Calculated gap between filled and empty levels and maximum atomic spin moment of point defects in crystals that contain sulfur

Calculations with WC in GPAW were made for 6 point defects in crystals that contain sulfur, and the gap between filled and empty levels and maximum atomic spin moment obtained from them are listed below. All structures used here had first been relaxed with PBE.

```
crystal   crystal structure                             defect  gap between filled and empty levels (eV)  max. spin moment of an atom (μB)
LiCrSeS                 R3m  Li interstitial, cell of 29 atoms                                       0.0                              2.88
CaS             zinc blende          P-doped, cell of 32 atoms                                       0.0                              0.26
Co3Sn2S2               R-3m       Co vacancy, cell of 27 atoms                                       0.0                              0.17
Na6Sn2S7               C2/c         In-doped, cell of 30 atoms                                       0.0                              0.14
K6BiSbS8                 Cm                           16.7% Sr                                       0.1                              0.13
ZnSnS2                    –                    11.1% In, sheet                                       0.2                              0.13
```

For the 3 crystals that contain tin, the mean maximum atomic spin moment was 0.15 μB. For the rest of the table it was 1.09 μB. The gap between filled and empty levels and the maximum atomic spin moment largely ran against each other: a larger gap between filled and empty levels usually came with a smaller maximum atomic spin moment.